The table lists the calculated refractive index and elastic constant C11 of 17 crystals of four elements, obtained with PBEsol in VASP 6.6.1. Whether every crystal listed can be synthesized is not established by these calculations. Some are known only on paper.

| crystal | structure | long-wavelength refractive index | C11 (GPa) |
|---|---|---|---|
| CsRbICl | P4mm | 1.61 | 20.27 |
| Cs2Mg2I3Br3 | P-6m2 | 1.86 | 23.70 |
| CsKHCl | P4mm | 1.62 | 24.39 |
| Mg4AsBr3Cl2 | P-62m | 1.98 | 44.17 |
| Zn2CdBr4F2 | I4/mmm | 1.94 | 59.64 |
| Cs2AlAgF6 | Fm-3m | 1.61 | 61.22 |
| Mg3CdSeS3 | P3m1 | 2.18 | 80.88 |
| Mg2AlAgS4 | I-42m | 2.24 | 81.90 |
| Mg2ZnCdS4 | P3m1 | 2.25 | 90.46 |
| MgZnAl4S8 | F-43m | 2.47 | 118.88 |
| BaCuSF | P4/nmm | 2.40 | 121.64 |
| TaNbV2O10 | P4 | 2.37 | 162.41 |
| Mg4ZrSnO8 | F-43m | 1.94 | 202.52 |
| Li2NbBiO6 | R-3 | 2.56 | 227.92 |
| MgAl4CdO8 | F-43m | 1.84 | 253.67 |
| ScAlGa2N4 | P-4m2 | 2.44 | 329.88 |
| ScAl2GaN4 | R-3m | 2.72 | 500.69 |

Where the refractive index is higher, the elastic constant C11 is mostly higher as well. Mg2AlAgS4 runs against this tendency: its refractive index is higher than that of MgAl4CdO8 (2.24 vs. 1.84), but its elastic constant C11 is lower (81.90 GPa vs. 253.67 GPa). The same holds for Mg2ZnCdS4 and Mg4ZrSnO8: although the refractive index of Mg2ZnCdS4 (2.25) is higher than that of Mg4ZrSnO8 (1.94), the elastic constant C11 of Mg2ZnCdS4 (90.46 GPa) is lower than that of Mg4ZrSnO8 (202.52 GPa). The elastic constant C11 ranges from 20.27 GPa for CsRbICl to 500.69 GPa for ScAl2GaN4.